The following table contains the distance to the site's neighbours and change in volume per atom of 6 point defects in crystals that contain thallium. All values are calculated, using PBE in CP2K 2026.2.

```
crystal     crystal structure    defect  mean distance to neighbours (Å)  change in volume (%)
LuTlSe2                  R-3m   12.5% P                           2.7836                  -2.0
TlAgTe                   Pnma  12.5% Cd                           3.6384                   0.8
AlTlNi6N2              P4/mmm  8.33% Zn                           2.0484                   2.7
MnCrTl2Cl6             P4/mmm   8.33% O                           1.8521                  -3.9
CaTl                CsCl type  12.5% Hf                           3.2110                  -3.5
TlMo3Te3               P6_3/m  8.33% Se                           2.6953                  -0.5
```

Within this set, the change in volume per atom shows no evident dependence on the distance to the site's neighbours. AlTlNi6N2 with 8.33% Zn shows the largest change in volume per atom, 2.7 %, whereas MnCrTl2Cl6 with 8.33% O shows the smallest, -3.9 %.